I have now computed density and volume per atom for 16 crystals that contain tungsten with PBE+D3(BJ), running the unnamed code, and the results are collected in the following table.

| crystal | density (g/cm³) | volume per atom (Å³) |
|---|---|---|
| NiPdIrWMo (P3m1) | 14.88 | 14.22 |
| WSe2 (Cm) | 8.70 | 21.74 |
| NiPdIrWMo (Cm) | 14.83 | 14.27 |
| ZnW2Br4 (P-3m1) | 8.42 | 21.21 |
| WSe2 (R3m) | 9.52 | 19.86 |
| WSe2 (P1) | 8.70 | 21.74 |
| WS2 (P1) | 7.90 | 17.38 |
| W2C (CdI2 type) | 16.95 | 12.40 |
| WS2 (P2_1) | 7.54 | 18.19 |
| W2B (P4/nmm) | 16.48 | 12.71 |
| WS2 (R3m) | 7.89 | 17.39 |
| WC (WC type) | 15.74 | 10.33 |
| WGe (rock salt) | 12.77 | 16.67 |
| WBr2Cl2 (Cmmm) | 4.07 | 33.82 |
| WSi2 (I4/mmm) | 10.03 | 13.25 |
| WSe2 (P-6m2) | 8.70 | 21.74 |

- As far as I can see, the volume per atom tends to run against the density: where the density is higher, the volume per atom is usually smaller.
- The trend fails for WSe2 (Cm) and WS2 (P2_1). WSe2 (Cm) leads in density, 8.70 g/cm³ to 7.54 g/cm³, and yet its volume per atom of 21.74 Å³ is larger than the 18.19 Å³ of WS2 (P2_1).
- Although the atoms of WSe2 (Cm) take up more room than those of WS2 (P2_1), WSe2 (Cm) has the higher density. This is because its mean atomic mass is 113.9 u, against 82.7 u for WS2 (P2_1), and density is mean atomic mass over volume per atom.
- The 3 crystals that contain sulfur have a mean density of 7.78 g/cm³, while the others average 11.52 g/cm³.
- Of the crystals in the table, W2C has the highest density (16.95 g/cm³) and WBr2Cl2 the lowest density (4.07 g/cm³).